## Calculated elastic constant C11, Young's modulus and elastic constant C44 of crystals of three elements

Calculated values of elastic constant C11, Young's modulus and elastic constant C44 for 14 crystals of three elements follow. Method: PBEsol. Program: VASP.

| crystal | structure | C11 (GPa) | Young's modulus (GPa) | C44 (GPa) |
|---|---|---|---|---|
| CaSO4 | F-43m | 51.58 | 16 | 8.32 |
| RbLuTe2 | R-3m | 57.61 | 47 | 21.09 |
| Al2TeS2 | I4_1md | 60.57 | 49 | 21.84 |
| Zn3HgTe4 | P3m1 | 74.72 | 53 | 16.74 |
| Al4Sb3As | P-43m | 85.87 | 79 | 39.31 |
| Mg3TeSe2 | P-3m1 | 111.28 | 97 | 40.79 |
| ZrTiGe | P4/nmm | 139.68 | 111 | 53.10 |
| Yb3SnO | Pm-3m | 152.22 | 142 | 60.63 |
| Ti3InN | Pm-3m | 192.39 | 95 | 49.67 |
| SrZrO3 | P4/mbm | 242.75 | 236 | 90.44 |
| Mg2ZnN2 | I4/mmm | 247.81 | 153 | 30.74 |
| TaIrGe | half-Heusler | 296.56 | 218 | 101.25 |
| CrAlFe2 | Heusler | 380.68 | 310 | 129.87 |
| Si2GeC3 | P6_3mc | 463.97 | 409 | 147.19 |

Of all entries, Si2GeC3 shows the highest Young's modulus (409 GPa) and CaSO4 the lowest Young's modulus (16 GPa). In most cases, the elastic constant C11 is higher where the Young's modulus is higher. ZrTiGe runs against this: its Young's modulus is higher than that of Ti3InN (111 GPa against 95 GPa), yet its elastic constant C11 is lower (139.68 GPa against 192.39 GPa). Mean Young's modulus: 246 GPa for the 3 crystals that contain germanium, 116 GPa for the rest.